Table of density and volume per atom for crystals of two elements

Values of density and volume per atom for 16 crystals of two elements. They were calculated in VASP with revPBE+D4. The column for mean atomic mass is not computed. It is taken from the chemical formula.

| crystal | mean atomic mass (u) | density (g/cm³) | volume per atom (Å³) |
|---|---|---|---|
| BN (P6_3/mmc) | 12.41 | 2.50 | 8.26 |
| CO2 (I-42d) | 14.67 | 3.18 | 7.67 |
| SiC (zinc blende) | 20.05 | 3.28 | 10.16 |
| ScAl3 (Cu3Au type) | 31.48 | 3.15 | 16.61 |
| GaN (wurtzite) | 41.87 | 6.20 | 11.21 |
| BAs (P4/mmm) | 42.87 | 5.74 | 12.40 |
| MoS2 (P-3m1) | 53.36 | 5.42 | 16.34 |
| GaAs (zinc blende) | 72.32 | 5.35 | 22.44 |
| AlSn (WC type) | 72.85 | 5.01 | 24.12 |
| InP (zinc blende) | 72.90 | 4.76 | 25.43 |
| TaS2 (CdI2 type) | 81.69 | 7.35 | 18.46 |
| BaS (rock salt) | 84.70 | 4.24 | 33.15 |
| SnSe2 (CdI2 type) | 92.22 | 6.13 | 24.97 |
| Cu3Au (Cu3Au type) | 96.90 | 12.52 | 12.85 |
| PbSe (CsCl type) | 143.09 | 9.21 | 25.81 |
| HgTe (rock salt) | 164.09 | 9.96 | 27.36 |

For volume per atom, the top value is 33.15 Å³, for BaS. The bottom value is 7.67 Å³, for CO2. There is a tendency here. Crystals with a higher mean atomic mass usually have a larger volume per atom. Cu3Au goes against this: its mean atomic mass is higher than that of AlSn (96.90 u against 72.85 u), yet its volume per atom is smaller (12.85 Å³ against 24.12 Å³).